Worked example: volume per atom, band gap and density of crystals of space group P3m1 that contain phosphorus

We look at 13 crystals of space group P3m1 that contain phosphorus. The table gives their volume per atom, band gap and density. The values were calculated in the unnamed code with r2SCAN+D3(BJ). The mean atomic mass is not a calculated result. It follows from the formula.

```
crystal    volume per atom (Å³)  band gap (eV)  density (g/cm³)  mean atomic mass (u)
GaB5PN5                    10.0            0.0             3.10                 18.73
LiPO2                      11.8            1.8             2.47                 17.48
AlGa2As2P                  21.7            1.6             4.43                 57.87
Al3AsP2                    21.0            1.7             2.87                 36.30
TiPBr                      21.8            1.4             4.02                 52.91
AlGa2P3                    20.1            1.8             3.57                 43.23
Ga3AsP2                    20.8            1.7             4.61                 57.67
AlB5PN5                    10.0            0.0             2.52                 15.17
GaInP2                     22.7            1.1             4.52                 61.62
Sb2PI                      28.5            0.0             5.85                100.35
In2AsP                     26.7            0.6             5.22                 83.88
Ga2InAs2P                  23.4            0.6             5.15                 72.51
Y2Bi2PCl                   28.9            0.0             6.33                110.37
```

There is a trend. A higher mean atomic mass tends to go with a larger volume per atom. GaB5PN5 has a higher mean atomic mass than LiPO2 (18.73 u against 17.48 u). Yet its volume per atom is smaller: 10.0 Å³ against 11.8 Å³.